Computed maximum gap near the Fermi level and maximum atomic spin moment of selected point defects in crystals that contain aluminium

We calculated the maximum gap near the Fermi level and maximum atomic spin moment of 9 point defects in crystals that contain aluminium with TPSS, using VASP 6.6.1. The table shows the results. The calculations used crystal structures that had been relaxed beforehand with PBEsol.

```
crystal     crystal structure                                     defect  max. gap near the Fermi level (eV)  max. spin moment of an atom (μB)
Al2O3                    R-3c               Al vacancy, cell of 39 atoms                               5.758                               0.4
Sc2AlInO6                  R3                 Ti-doped, cell of 40 atoms                               3.694                               0.8
AlBN2                   P-4m2                B vacancy, cell of 63 atoms                               2.692                               0.4
AlB3N4                   Amm2  B vacancy (site 1 of 2), cell of 47 atoms                               2.367                               0.5
YAlGaInO6                  R3                 Sn-doped, cell of 40 atoms                               2.093                               0.3
AlH3                     Pnnm  H vacancy (site 2 of 4), cell of 47 atoms                               2.000                               0.1
Al3InO6                    R3                 Pb-doped, cell of 40 atoms                               1.809                               0.2
Sc2Al3InN6               P31m                 Ge-doped, cell of 36 atoms                               1.109                               0.3
InAlN2                  I-42d                 Hg-doped, cell of 40 atoms                               0.577                               0.1
```

- Crystals with a larger maximum atomic spin moment mostly have a larger maximum gap near the Fermi level as well.
- Compared with the H vacancy in AlH3, Ge-doped Sc2Al3InN6 has a larger maximum atomic spin moment (0.3 μB against 0.1 μB) but a smaller maximum gap near the Fermi level (1.109 eV against 2.000 eV), which runs against the trend.
- The Al vacancy in Al2O3 has the largest maximum gap near the Fermi level in the table, 5.758 eV, and Hg-doped InAlN2 has the smallest, 0.577 eV.
- The 4 crystals that contain oxygen have a mean maximum gap near the Fermi level of 3.338 eV, while the others have one of 1.749 eV.